Summary of change in volume per atom, distance to the site's neighbours and density of states near the Fermi level for zirconium-doped crystals

Below are 10 zirconium-doped crystals. Their change in volume per atom, distance to the site's neighbours and density of states near the Fermi level were calculated using PBEsol as implemented in the unnamed plane-wave code.

| crystal | crystal structure | defect | change in volume (%) | mean distance to neighbours (Å) | DOS within 0.4 eV of the Fermi level (states/eV per atom) |
|---|---|---|---|---|---|
| La2Zn17 | R-3m | Zr-doped, cell of 38 atoms | -2.411 | 3.216 | 0.3 |
| LaYCu2Sb4 | P4mm | Zr-doped, cell of 32 atoms | -2.304 | 3.202 | 0.3 |
| HfNbC2 | P4/mmm | Zr-doped, cell of 32 atoms | 0.256 | 2.276 | 0.3 |
| Ti3Al8W | Amm2 | Zr-doped, cell of 36 atoms | 1.263 | 2.855 | 0.5 |
| TiAl3 | Cu3Au type | Zr-doped, cell of 32 atoms | 1.259 | 2.843 | 0.5 |
| Ti5Se4 | I4/m | Zr-doped, cell of 27 atoms | 1.721 | 2.718 | 0.7 |
| ThCr2Si2 | I4/mmm | Zr-doped, cell of 25 atoms | -2.956 | 3.141 | 0.8 |
| HfZn2 | cubic Laves | Zr-doped, cell of 24 atoms | 0.255 | 3.038 | 0.9 |
| ThAu | Cmcm | Zr-doped, cell of 24 atoms | -1.763 | 2.972 | 1.0 |
| Ti3Mn8Al | P3m1 | Zr-doped, cell of 36 atoms | 1.163 | 2.815 | 1.1 |

In most cases a crystal with a larger distance to the site's neighbours has a smaller change in volume per atom. The tendency does not hold for Zr-doped Ti3Al8W against Zr-doped HfNbC2: the distance to the site's neighbours is larger for Zr-doped Ti3Al8W (2.855 Å against 2.276 Å), whereas its change in volume per atom is larger (1.263 % against 0.256 %). Of these crystals, Zr-doped Ti5Se4 has the largest change in volume per atom, at 1.721 %, whilst Zr-doped ThCr2Si2 has the smallest change in volume per atom, at -2.956 %. Averaged over the 4 crystals that contain titanium, the change in volume per atom is 1.351 %. For the others it is -1.487 %.